Calculated values for crystals that contain potassium: minimum direct gaps

Here we turn to 7 crystals that contain potassium. Their minimum direct gaps, as listed in the table, come from calculations with TASK performed in GPAW 26.7.0. Geometries were taken from an earlier relaxation with PBEsol. Unlike the other columns, the mean atomic mass requires no calculation, since it is fixed by the formula.

| crystal | mean atomic mass (u) | minimum direct gap (eV) |
|---|---|---|
| KZnSb (P-6m2) | 75.4 | 1.6 |
| KZnSb (P6_3/mmc) | 75.4 | 1.6 |
| KLiZnTe2 (I-4m2) | 73.3 | 3.1 |
| KZnAs (P6_3/mmc) | 59.8 | 1.7 |
| K3TeF (Pm-3m) | 52.8 | 5.2 |
| K2LaCuCl6 (Fm-3m) | 49.3 | 2.7 |
| K2S (antifluorite) | 36.8 | 5.4 |

Broadly speaking, mean atomic mass and minimum direct gap move in opposite directions: the crystals whose mean atomic mass is higher mostly show a smaller minimum direct gap. The tendency is not without exceptions. Thus KLiZnTe2 has a higher mean atomic mass than KZnAs (73.3 u against 59.8 u), yet its minimum direct gap is larger: 3.1 eV compared with 1.7 eV. Splitting the table, one finds a mean minimum direct gap of 2.0 eV among the 4 crystals that contain zinc and of 4.4 eV among the others.